The following table gives the effective hole mass, effective electron mass and density of 9 crystals of space group P4mm, as calculated with r2SCAN+rVV10 in VASP. Values of the mean atomic mass were taken from the chemical formula and did not come from the calculations.

| crystal | mean atomic mass (u) | hole mass (mₑ) | electron mass (mₑ) | density (g/cm³) |
|---|---|---|---|---|
| Pb4TeSe3 | 149.16 | 0.147 | 0.17 | 8.17 |
| Pb2SeS | 131.36 | 0.133 | 0.19 | 7.86 |
| Bi2BrClO2 | 94.22 | 1.324 | 0.37 | 7.93 |
| ZnPb3O4 | 93.87 | 1.524 | 0.46 | 8.70 |
| GePbO2 | 77.96 | 1.083 | 0.28 | 8.20 |
| MgPbO2 | 65.88 | 1.234 | 0.42 | 6.37 |
| GeSnS2 | 63.86 | 0.304 | 0.31 | 4.55 |
| Na2Cu2TeSe | 63.27 | 0.325 | 0.13 | 5.19 |
| MgSnS2 | 51.78 | 0.761 | 0.39 | 3.50 |

The density was highest for ZnPb3O4, at 8.70 g/cm³, and lowest for MgSnS2, at 3.50 g/cm³. In most cases, a higher mean atomic mass was accompanied by a higher density. An exception to this tendency was Pb2SeS: its mean atomic mass was higher than that of GePbO2 (131.36 u against 77.96 u), yet its density was lower (7.86 g/cm³ against 8.20 g/cm³). Pb2SeS was less dense than GePbO2 even though its atoms were heavier. The explanation was the volume per atom, which was 27.8 Å³ for Pb2SeS compared with 15.8 Å³ for GePbO2. Among the crystals in the table, 5 contain lead. Their mean density was 7.86 g/cm³, while that of the others was 5.29 g/cm³.